Using CP2K and LDA, we calculated the density and mean nearest-neighbour distance for 12 crystals of three elements, and the table shows the results. One property here is not a result of the calculations at all: the mean atomic mass follows from the formula alone.

| crystal | structure | mean atomic mass (u) | density (g/cm³) | mean nearest-neighbour distance (Å) |
|---|---|---|---|---|
| YIO | P4/nmm | 77.3 | 5.76 | 2.57 |
| Ga3In5Se8 | P3m1 | 88.4 | 5.55 | 2.56 |
| CaMnS2 | R3m | 39.8 | 2.71 | 2.42 |
| MgSiAs2 | I-42d | 50.6 | 3.66 | 2.41 |
| VSnS4 | P2/m | 49.6 | 4.42 | 2.38 |
| YIn3N4 | Pm-3m | 61.2 | 7.90 | 2.34 |
| Co4Si3Ge | R3 | 49.1 | 7.68 | 2.29 |
| Mg3ZnO4 | P3m1 | 25.3 | 3.58 | 1.96 |
| ZnSnN2 | P-6m2 | 53.0 | 6.21 | 1.96 |
| CoBiO3 | P4mm | 63.2 | 9.58 | 1.95 |
| InP2N3 | P6/mmm | 36.5 | 4.79 | 1.79 |
| ScB2N3 | P6_3/mcm | 18.1 | 2.25 | 1.54 |

Crystals with a higher mean atomic mass tend to have a higher density as well, though not in every case. The trend does not hold for Ga3In5Se8 and YIn3N4. With 88.4 u against 61.2 u, Ga3In5Se8 is the one whose mean atomic mass is higher, but its density is lower (5.55 g/cm³ against 7.90 g/cm³).

At first glance Ga3In5Se8 should be the denser crystal, since its atoms are heavier than those of YIn3N4. But each atom also has more space, 26.4 Å³ compared with 12.9 Å³. Because density is mean atomic mass over volume per atom, that larger volume is what puts Ga3In5Se8 behind. VSnS4 and Co4Si3Ge have nearly the same mean atomic mass, 49.6 u and 49.1 u, but clearly different densities: 4.42 g/cm³ against 7.68 g/cm³. Of all the crystals here, CoBiO3 has the highest density (9.58 g/cm³) and ScB2N3 the lowest (2.25 g/cm³).